## Calculated surface energy, ionisation energy and minimum direct gap for films with (11-20) faces

The table below lists the surface energy, ionisation energy and minimum direct gap of 9 films with (11-20) faces, which I calculated with PBEsol in Quantum ESPRESSO.

| crystal | crystal structure | film | surface energy (J/m²) | ionisation energy (eV) | minimum direct gap (eV) |
|---|---|---|---|---|---|
| BeO(11-20) | wurtzite | 8.1 Å | 1.6 | 7.364 | 6.0 |
| BaCaF4(11-20) | R-3m | 4.1 Å | 0.3 | 6.899 | 5.9 |
| Zn3SeS2(11-20) | P3m1 | 5.8 Å | 0.5 | 5.875 | 2.3 |
| MgO(11-20) | wurtzite | 6.6 Å | 1.4 | 5.717 | 3.1 |
| Al3In2As5(11-20) | R3m | 8.3 Å | 0.6 | 5.217 | 1.4 |
| HgTe(11-20) | wurtzite | 4.6 Å | 0.1 | 5.170 | 1.6 |
| GaTlAsP(11-20) | R3m | 8.3 Å | 0.5 | 5.033 | 0.8 |
| BaPbS2(11-20) | R-3m | 8.7 Å | 0.5 | 3.998 | 2.1 |
| YScAlN3(11-20) | P3m1 | 6.4 Å | 2.0 | 3.413 | 1.5 |

There was a general tendency for a larger minimum direct gap to go with a higher ionisation energy. One exception was BaPbS2(11-20): its minimum direct gap was larger than that of Al3In2As5(11-20) (2.1 eV against 1.4 eV), yet its ionisation energy was lower (3.998 eV against 5.217 eV). Of all the crystals in the table, BeO(11-20) came out with the highest ionisation energy, 7.364 eV, while YScAlN3(11-20) came out with the lowest ionisation energy, 3.413 eV.